## Results for crystals that contain gallium: band gaps

We calculated the band gaps of 9 crystals that contain gallium with N12-SX in VASP. The table reports the results. A separate relaxation with r2SCAN supplied the crystal structures. Unlike the other columns, the mean atomic mass requires no calculation beyond the formula.

```
crystal      structure  mean atomic mass (u)  band gap (eV)
GaIn2AsP2           Cm                    73            1.4
GaTlCu2S4        I-42m                    66            0.6
GaCo         CsCl type                    64            0.0
VGa             P4/mmm                    60            0.0
GaP        zinc blende                    50            2.5
ScGaCu2S4        I-42m                    46            2.2
AlGaCu2S4        I-42m                    44            2.3
GaCu2BS4         I-42m                    42            1.9
GaN           wurtzite                    42            3.4
```

As a rule, a larger band gap goes with a lower mean atomic mass, though the rule need not hold for every pair. One exception is GaP. Its band gap of 2.5 eV exceeds the 1.9 eV of GaCu2BS4, but its mean atomic mass (50 u) is higher than that of GaCu2BS4 (42 u).